# Density of states near the Fermi level and Fermi velocity across crystals that contain carbon

We calculated the density of states near the Fermi level and Fermi velocity for 10 crystals that contain carbon, using LDA in SIESTA 5.4.2, and collected the results in the table that follows. All crystal structures had been relaxed with PBEsol before these calculations were run. The mean atomic mass is just the formula worked out, not something the calculations produce.

```
crystal           DOS within 0.2 eV of the Fermi level (states/eV per atom)  mean Fermi velocity (×10⁵ m/s)  mean atomic mass (u)
VGeSnC (P3m1)                                                          0.73                           2.532                  63.6
Ta2C (CdI2 type)                                                       0.24                           4.120                 124.6
TiWC (P3m1)                                                            0.36                           2.202                  81.2
ZrVC2 (R-3m)                                                           0.43                           4.101                  41.5
NbSiC2 (P-4m2)                                                         0.63                           3.540                  36.3
VSiC2 (R3m)                                                            0.52                           2.640                  25.8
Si2GeC (R3m)                                                           0.24                           8.210                  35.2
TiTaC2 (P4/mmm)                                                        0.30                           6.937                  63.2
HfTiC2 (P4/mmm)                                                        0.15                           5.260                  62.6
TiVC2 (P4/mmm)                                                         0.41                           4.471                  30.7
```

VGeSnC comes out with the highest density of states near the Fermi level in the table, 0.73 states/eV per atom, while HfTiC2 has the lowest, 0.15 states/eV per atom. On the whole, the higher the Fermi velocity, the lower the density of states near the Fermi level, as a rule rather than without fail. Compare NbSiC2 with TiWC. The Fermi velocity is higher for NbSiC2 (3.540 ×10⁵ m/s against 2.202 ×10⁵ m/s), but the density of states near the Fermi level of NbSiC2 is higher (0.63 states/eV per atom against 0.36 states/eV per atom). If you split the table, the 4 crystals that contain vanadium come to a mean density of states near the Fermi level of 0.52 states/eV per atom, and the rest to 0.32 states/eV per atom.